## Formation energy, mean nearest-neighbour distance and density across crystals that contain sulfur

This screening covered 10 crystals that contain sulfur. Their formation energy, mean nearest-neighbour distance and density were computed with RPBE in VASP and are collected in the table. The mean atomic mass is not a calculated result. It follows directly from the chemical formula.

\begin{tabular}{lrrrrr}
\hline
crystal & structure & formation energy (eV/atom) & mean nearest-neighbour distance (Å) & density (g/cm³) & mean atomic mass (u) \\
\hline
VWCS & R3m & -0.28 & 2.20 & 9.2 & 69.71 \\
HfWS8 & P422 & -0.36 & 2.28 & 5.2 & 61.88 \\
Sc2SO2 & I4/mmm & -2.71 & 2.29 & 3.5 & 30.79 \\
Al2SeS & Pmn2\_1 & -0.70 & 2.37 & 2.6 & 41.25 \\
Ni3SnPbS2 & R-3m & -0.29 & 2.39 & 7.3 & 80.87 \\
Cs2TaVS6 & Fm-3m & -0.66 & 2.65 & 4.8 & 69.01 \\
Cs2TaNbS6 & Fm-3m & -0.81 & 2.70 & 4.9 & 73.20 \\
Cs2TaBiS6 & Fm-3m & -0.55 & 2.75 & 4.7 & 84.81 \\
Pb7Se3S4 & R3m & -0.51 & 3.07 & 7.3 & 129.68 \\
Pb7Se3S4 & R-3m & -0.51 & 3.07 & 7.3 & 129.68 \\
\hline
\end{tabular}

On the whole, the higher the formation energy, the higher the density. Compare Cs2TaBiS6 and Cs2TaNbS6. The formation energy of Cs2TaBiS6 (-0.55 eV/atom) is higher than that of Cs2TaNbS6 (-0.81 eV/atom), but the density of Cs2TaBiS6 (4.7 g/cm³) is lower than that of Cs2TaNbS6 (4.9 g/cm³). Sc2SO2 and VWCS mark the lower and upper limits of the formation energy, with -2.71 eV/atom and -0.28 eV/atom respectively.

Calculations of this kind do not show whether all of these crystals can be made, and some of them exist only on paper.